The table covers 14 crystals of space group P-6m2. Their Fermi velocity and density were obtained from calculations with PBE in GPAW 26.7.0.

```
crystal,mean Fermi velocity (×10⁵ m/s),density (g/cm³)
GaIr2Sb,7.4,13.069
OsBC,5.4,12.576
LaPbP,5.3,7.599
Zn2TeSe,5.0,6.448
TaNbPC,4.8,7.962
LaGaGe,4.3,6.557
VWN2,4.3,11.404
ZrNbN2,4.1,7.805
FeBC,4.0,5.469
CdSiN2,4.0,5.357
CuIr3,3.9,18.906
CuRh3,3.0,11.185
TaVSi2,2.8,6.007
Fe3Pd,2.3,8.673
```

The highest density belongs to CuIr3 and the lowest density to CdSiN2. No systematic dependence of the density on the Fermi velocity is apparent.